### Calculated values of minimum direct gaps for crystals of space group I-4m2

The minimum direct gaps of 6 crystals of space group I-4m2 were computed at the HLE17 level with VASP. The table below gives the results. The calculations used structures relaxed beforehand with r2SCAN. The mean atomic mass column followed directly from each formula and was not calculated.

```
crystal     mean atomic mass (u)  minimum direct gap (eV)
Ti2SiGeO8                   27.0                    2.534
Al2GaAs2P                   50.8                    1.964
SiGeSn2O8                   38.8                    2.067
Al2GaBiAs2                  80.4                    0.376
Al2GaSbAs2                  65.9                    1.145
Zr2SiGeO8                   34.3                    4.989
```

The minimum direct gap was largest for Zr2SiGeO8, with 4.989 eV, and smallest for Al2GaBiAs2, with 0.376 eV. In general, the mean atomic mass was lower where the minimum direct gap was larger. Zr2SiGeO8 (minimum direct gap 4.989 eV, mean atomic mass 34.3 u) and Ti2SiGeO8 (minimum direct gap 2.534 eV, mean atomic mass 27.0 u) did not fit: the crystal with the larger minimum direct gap had the higher mean atomic mass. The 3 crystals that contain germanium had a mean minimum direct gap of 3.197 eV. The others had a mean of 1.162 eV.

Not all of these crystals are necessarily obtainable in practice, and some are purely hypothetical. Calculations of this kind did not settle that question.